r2SCAN calculations in VASP gave the density of states near the Fermi level and distance to the site's neighbours listed here for 16 point defects in crystals that contain platinum.

```
crystal   crystal structure                      defect  DOS within 0.4 eV of the Fermi level (states/eV per atom)  mean distance to neighbours (Å)
ThPt2           cubic Laves  La-doped, cell of 24 atoms                                                        0.7                           3.2745
Y2ZnPt               P4/mmm                      25% Ga                                                        0.5                           3.2721
Al6CuPt              P4/mmm  In-doped, cell of 32 atoms                                                        0.3                           2.9230
CdPt3            Cu3Au type  Pb-doped, cell of 32 atoms                                                        0.8                           2.8696
PtSn              NiAs type                      25% Ag                                                        0.4                           2.8644
PtTe              NiAs type  Mn-doped, cell of 32 atoms                                                        0.5                           2.8535
Ag2Pt3                 C2/m                      25% Cd                                                        0.7                           2.8525
Pt                      fcc  Bi-doped, cell of 27 atoms                                                        1.3                           2.8336
PtBiSb                   R3                      25% In                                                        0.4                           2.8151
AlPt2                  Pnma                    12.5% Pd                                                        0.3                           2.7962
MnPt3            Cu3Au type                      25% Co                                                        0.8                           2.7483
Cu2AgPt                Pmm2                    12.5% Mn                                                        0.3                           2.7087
PtRu5                  Pmmn                      10% Ni                                                        1.0                           2.6632
Mn2Ni5Pt             P4/mmm                      10% Cu                                                        0.6                           2.5382
Al2Pt          antifluorite  Ir-doped, cell of 24 atoms                                                        0.4                           2.5259
NaPt3B               P6/mmm                      25% Se                                                        0.3                           2.3598
```

The density of states near the Fermi level and the distance to the site's neighbours did not follow each other in any clear way here.